The table below lists the surface energy and band gap of 15 films with (11-20) faces that contain arsenic, all calculated with PBE in VASP 6.6.1.

| crystal | crystal structure | film | surface energy (J/m²) | band gap (eV) |
|---|---|---|---|---|
| Mg2AsI(11-20) | R3m | 8.9 Å | 0.251 | 1.33 |
| In5As4N(11-20) | R3m | 8.5 Å | 0.292 | 0.60 |
| In5SbAsP3(11-20) | R3m | 4.3 Å | 0.356 | 1.58 |
| In4SbAs3(11-20) | P3m1 | 6.7 Å | 0.369 | 0.90 |
| ZnPtAs2(11-20) | R3m | 6.1 Å | 0.392 | 0.00 |
| Al3In2SbAs4(11-20) | R3m | 8.5 Å | 0.487 | 1.12 |
| Al4SbAs2P(11-20) | R3m | 4.1 Å | 0.505 | 1.88 |
| In5AsP4(11-20) | R3m | 8.5 Å | 0.525 | 1.12 |
| SrZn2As2(11-20) | P-3m1 | 6.4 Å | 0.562 | 0.53 |
| Al2Ga2AsP3(11-20) | R3m | 3.9 Å | 0.588 | 1.99 |
| AlIn2AsP2(11-20) | P3m1 | 10.4 Å | 0.610 | 1.12 |
| GaAlAs2(11-20) | R3m | 12.2 Å | 0.646 | 1.00 |
| Al5AsP4(11-20) | R3m | 3.9 Å | 0.664 | 2.21 |
| CoNiSi2As2(11-20) | R3m | 6.1 Å | 0.709 | 0.00 |
| La2Au2SnAs(11-20) | P-6m2 | 4.7 Å | 0.773 | 0.00 |

The surface energy ranges from 0.251 J/m² for Mg2AsI(11-20) up to 0.773 J/m² for La2Au2SnAs(11-20). In this table, the surface energy and the band gap show no clear relation to each other.